### Calculated volume per atom and density for crystals of space group P6_3mc

The table below gives the volume per atom and density of 12 crystals of space group P6_3mc, calculated with SevenNet-0 in SevenNet.

```
crystal     volume per atom (Å³)  density (g/cm³)
Li2Fe3TeO8                  11.1            4.661
TiC                         12.0            4.159
HfSi2C3                     12.1            6.184
ZrHfMn4                     14.3            9.480
ScAuGe                      19.1            9.104
CaAlAsO                     19.2            3.425
CaGaAsO                     19.7            4.225
TiSiO4                      20.9            1.853
CaInAsO                     22.2            4.601
LaAuGe                      24.4            9.284
HfGeO4                      25.6            3.404
LaAuSn                      26.8            9.381
```

Across these entries, the density and the volume per atom vary without an evident pattern between them. The relation used here is simple: density is the mean atomic mass, in u, divided by the volume per atom, in Å³, times 1.6605 for g/cm³. The volume per atom grows steadily as one element is replaced by the next heavier member of its group (CaAlAsO 19.2 Å³, CaGaAsO 19.7 Å³, CaInAsO 22.2 Å³).